Listed here are 8 crystals with the rock-salt structure that contain tellurium with their mean nearest-neighbour distance and density, all calculated with revTPSS using VASP 6.6.1.

| crystal | mean nearest-neighbour distance (Å) | density (g/cm³) |
|---|---|---|
| SnTe | 3.160 | 6.48 |
| AsTe | 2.937 | 6.64 |
| SbTe | 3.131 | 6.74 |
| CdTe | 3.021 | 7.23 |
| ZrTe | 2.912 | 7.36 |
| PbTe | 3.245 | 8.14 |
| BiTe | 3.214 | 8.42 |
| LuTe | 2.992 | 9.38 |

The mean nearest-neighbour distance ranges from 2.912 Å for ZrTe to 3.245 Å for PbTe. Judged from this table, mean nearest-neighbour distance and density are not related in any obvious manner. In the series AsTe 2.937 Å, SbTe 3.131 Å, BiTe 3.214 Å, the mean nearest-neighbour distance rises at each step down the group.